This page collects the calculated mean nearest-neighbour distance, density and formation energy of 13 crystals of space group P6_3/mmc that contain gold, obtained with r2SCAN in VASP.

<table>
<tr><th>crystal</th><th>mean nearest-neighbour distance (Å)</th><th>density (g/cm³)</th><th>formation energy (eV/atom)</th></tr>
<tr><td>AgAu2</td><td>2.739</td><td>15.62</td><td>0.01</td></tr>
<tr><td>Au2Bi</td><td>2.873</td><td>15.19</td><td>0.17</td></tr>
<tr><td>MgAu3</td><td>2.872</td><td>14.76</td><td>-0.41</td></tr>
<tr><td>ScAu3</td><td>2.929</td><td>14.55</td><td>-0.64</td></tr>
<tr><td>MgGaAu2</td><td>2.707</td><td>11.22</td><td>-0.45</td></tr>
<tr><td>CdAuSn</td><td>2.894</td><td>10.74</td><td>0.02</td></tr>
<tr><td>CuAu2Sn3</td><td>2.699</td><td>10.49</td><td>-0.11</td></tr>
<tr><td>LaGaAu</td><td>2.868</td><td>9.46</td><td>-0.87</td></tr>
<tr><td>LiAuSn</td><td>2.821</td><td>9.23</td><td>-0.45</td></tr>
<tr><td>YAuO2</td><td>2.087</td><td>7.99</td><td>-2.50</td></tr>
<tr><td>Cs3AuS</td><td>3.437</td><td>4.06</td><td>-0.73</td></tr>
<tr><td>Cs3AuSe</td><td>3.540</td><td>4.05</td><td>-0.72</td></tr>
<tr><td>Cs3AuTe</td><td>3.730</td><td>3.78</td><td>-0.62</td></tr>
</table>

In most cases, a crystal with a higher formation energy also has a higher density. One exception is Cs3AuTe compared with LaGaAu: a higher formation energy (-0.62 eV/atom against -0.87 eV/atom), but a lower density (3.78 g/cm³ against 9.46 g/cm³).